# Calculated values: volume per atom and density of crystals that contain aluminium

We calculated the volume per atom and density of 13 crystals that contain aluminium with PBE in CP2K 2026.2. The table collects the results. Mean atomic masses are taken from the formulas, not from the calculations.

| crystal | volume per atom (Å³) | density (g/cm³) | mean atomic mass (u) |
|---|---|---|---|
| ScAl3O6 (Cm) | 10.303 | 3.576 | 22.2 |
| GaAl3N4 (Pm) | 10.941 | 3.921 | 25.8 |
| Al3NiCu8 (I-4m2) | 12.516 | 7.165 | 54.0 |
| Al2Co2Cu (P3m1) | 13.315 | 5.871 | 47.1 |
| TiAlSi (Fdd2) | 15.385 | 3.703 | 34.3 |
| AlBP2 (P-4m2) | 15.960 | 2.594 | 24.9 |
| Al2Cu (P4/mmm) | 16.398 | 3.966 | 39.2 |
| AlBAs2 (P3m1) | 18.724 | 4.160 | 46.9 |
| Al4As2PN (R3m) | 19.445 | 3.232 | 37.8 |
| AlSb3As2P2 (Pm) | 24.782 | 5.059 | 75.5 |
| AlInAs2 (Pmn2_1) | 26.556 | 4.559 | 72.9 |
| Al2Pb (antifluorite) | 27.818 | 5.197 | 87.1 |
| AlGa3Sb3As (R3m) | 28.807 | 4.873 | 84.5 |

Crystals with a higher mean atomic mass tend to have a larger volume per atom. Al3NiCu8 runs against this tendency: its mean atomic mass is higher than that of Al4As2PN (54.0 u vs. 37.8 u), but its volume per atom is smaller (12.516 Å³ vs. 19.445 Å³). Among these crystals, AlGa3Sb3As has the largest volume per atom, at 28.807 Å³, and ScAl3O6 the smallest volume per atom, at 10.303 Å³. The 5 crystals that contain arsenic have a mean volume per atom of 23.663 Å³, the others one of 15.329 Å³. The volumes calculated with PBE usually exceed measured ones slightly, so the densities are slightly underestimated. The calculations leave open whether all of these crystals can be made, and some of them exist only on paper.